Antimony vacancies compared by maximum shift of a host atom, density of states near the Fermi level, outward shift of the neighbours and defect formation energy

None of the numbers in this table were measured. They are the maximum shift of a host atom, density of states near the Fermi level, outward shift of the neighbours and defect formation energy of 9 antimony vacancies, computed with PBEsol in VASP 6.6.1.

| crystal | crystal structure | defect | max. shift of a host atom (Å) | DOS within 0.4 eV of the Fermi level (states/eV per atom) | mean outward shift of neighbours (Å) | defect formation energy (eV) |
|---|---|---|---|---|---|---|
| AlBSbN | R3m | Sb vacancy, cell of 27 atoms | 1.2 | 0.11 | -0.6 | 1.010 |
| SrZn2Sb2 | P-3m1 | Sb vacancy, cell of 29 atoms | 1.1 | 0.14 | -0.4 | 2.196 |
| AlGa2Sb2P | P3m1 | Sb vacancy (next to 3 Al and 1 Ga), cell of 23 atoms | 0.5 | 0.16 | -0.3 | 2.582 |
| Ba2BiSb2 | Immm | Sb vacancy, cell of 24 atoms | 0.5 | 0.31 | -0.1 | 1.012 |
| Hf2GaSb3 | P-4m2 | Sb vacancy (9-fold site), cell of 23 atoms | 0.1 | 0.45 | 0.0 | 3.104 |
| MnNiSb | half-Heusler | Sb vacancy, cell of 23 atoms | 0.0 | 0.42 | 0.0 | 4.219 |
| YSb | rock salt | Sb vacancy, cell of 31 atoms | 0.0 | 0.27 | 0.0 | 0.721 |
| BaPtSb | P-6m2 | Sb vacancy, cell of 23 atoms | 0.2 | 0.55 | 0.2 | 2.964 |
| AlSb | P1 | Sb vacancy (site 5 of 5), cell of 29 atoms | 0.3 | 0.43 | 0.3 | 1.358 |

Crystals with a larger outward shift of the neighbours tend to have a higher density of states near the Fermi level as well. The tendency does not hold everywhere. Compared with the Sb vacancy in Ba2BiSb2, the Sb vacancy in YSb has a larger outward shift of the neighbours (0.0 Å against -0.1 Å) but a lower density of states near the Fermi level (0.27 states/eV per atom against 0.31 states/eV per atom). All defects are treated as neutral, with energies given for atoms exchanged with the pure elements.